Covered here: 11 point defects in crystals that contain silicon, each with its change in volume per atom and distance to the site's neighbours as calculated by PBEsol in GPAW 26.7.0.

| crystal | crystal structure | defect | change in volume (%) | mean distance to neighbours (Å) |
|---|---|---|---|---|
| WSiC2 | P3m1 | 25% P | 11.902 | 2.24 |
| Si7C5 | P3m1 | 20% H | 6.804 | 1.12 |
| SiGe7 | C2/m | 7.14% Sb | 3.861 | 2.65 |
| V3Si | P4_2/mmc | 16.7% Ta, +1.5% biaxial strain in the (001) plane | 3.402 | 2.76 |
| Si3Ge3N8 | Pm | 12.5% C | 2.557 | 1.87 |
| ZrSi | Pnma | 25% Al, −1.6% biaxial strain in the (001) plane | 1.885 | 2.72 |
| Si5Ge7 | Cm | 6.67% In | 1.426 | 2.54 |
| Y5Si3 | P6_3/mcm | 8.33% Bi | 1.357 | 3.25 |
| TiSiO4 | P321 | 4.17% N | 0.389 | 1.79 |
| Si3Ge5Sn2 | R3m | Ga-doped, cell of 30 atoms | -0.052 | 2.47 |
| Si3Ge8Sn5 | Pm | 12.5% P | -0.824 | 2.51 |

Comparing distance to the site's neighbours with change in volume per atom across the entries reveals no clear pattern. At 3.25 Å, the distance to the site's neighbours of Y5Si3 with 8.33% Bi is the largest listed. Si7C5 with 20% H sits at the other end with 1.12 Å.